This entry holds the formation energy, density and mean nearest-neighbour distance of 15 crystals of space group P6_3/mmc that contain bismuth, as calculated with PBEsol in VASP. The mean atomic mass is not a calculated result. It follows directly from the formula.

```
crystal     formation energy (eV/atom)  density (g/cm³)  mean nearest-neighbour distance (Å)  mean atomic mass (u)
Rb3Bi                           -0.267              4.0                               3.7264                116.35
NaBeBi                           0.004              5.5                               2.7620                 80.33
Ba3BiN                          -0.929              6.5                               2.8798                127.00
BiTe                             0.129              7.0                               3.1056                168.29
Ba2Mn2Bi2O                      -0.820              7.0                               2.5543                116.93
BaInBi                          -0.541              7.0                               3.2750                153.71
CaCuBi                          -0.494              7.2                               2.8481                104.20
BaAgBi                          -0.676              7.9                               3.1086                151.39
AgBiO2                          -0.770              8.0                               2.1209                 87.21
GaBiO3                          -1.522              8.1                               2.0165                 65.34
Zn2Bi                            0.267              9.0                               2.8339                113.25
Zr3Bi                           -0.253              9.0                               3.1017                120.66
Cd2Bi                            0.128              9.5                               3.0521                144.60
BaAuBi                          -0.803              9.5                               3.0899                181.09
Pb2Bi                            0.008             11.3                               3.2767                207.79
```

Rb3Bi has the largest mean nearest-neighbour distance here, at 3.7264 Å, and GaBiO3 the smallest, at 2.0165 Å. Broadly, a higher mean atomic mass comes with a larger mean nearest-neighbour distance in this table, although the pattern is not strict. Compare BaAuBi and Rb3Bi: mean atomic mass 181.09 u and 116.35 u, mean nearest-neighbour distance 3.0899 Å and 3.7264 Å. Here the crystal with the higher mean atomic mass has the smaller mean nearest-neighbour distance, against the trend. Rb3Bi and Ba2Mn2Bi2O have nearly the same mean atomic mass (116.35 u and 116.93 u), but their mean nearest-neighbour distances differ clearly, 3.7264 Å against 2.5543 Å.